# Crystals that contain indium: minimum direct gaps

We report here the minimum direct gaps of 17 crystals that contain indium, as calculated at the HSE06 level in PySCF. Prior to these calculations, all structures were relaxed with PBEsol. The column for mean atomic mass requires no calculation, since it is fixed by the formula of each crystal.

```
crystal	structure	mean atomic mass (u)	minimum direct gap (eV)
In4SbAs2P	Pmm2	95.23	0.2
AlInSbAs	P3m1	84.62	0.5
AlGaIn2Sb4	Cm	101.67	0.5
AlGaIn2As4	Pm	78.25	0.9
Al2In2Sb3P	Pmm2	84.98	1.0
Al2InSbAs2	I-4m2	73.40	1.3
Al2InSb3	P3m1	89.01	1.4
GaIn2N3	P-3m1	56.90	1.5
Al2InSb3	I-4m2	89.01	1.5
Al2GaInP4	P3m1	45.30	1.9
AlIn2P3	P3m1	58.26	2.0
Al2InN3	P3m1	35.13	2.3
AlInP2	P-4m2	50.94	2.5
Al2InP3	I-4m2	43.62	2.5
KInSe2	I4/mcm	77.97	2.6
ScInCu2O4	P-3m1	43.86	2.7
ScGaInN3	P3m1	45.25	2.8
```

The mean atomic mass broadly decreases as the minimum direct gap increases across the table. KInSe2 and Al2GaInP4 depart from this pattern: with 2.6 eV against 1.9 eV, KInSe2 has the larger minimum direct gap, yet its mean atomic mass of 77.97 u is higher than the 45.30 u found for Al2GaInP4. Crystals that contain antimony, of which there are 7, show a mean minimum direct gap of 0.9 eV, against 2.2 eV for the rest of the table. ScGaInN3 shows the largest minimum direct gap (2.8 eV) and In4SbAs2P the smallest (0.2 eV).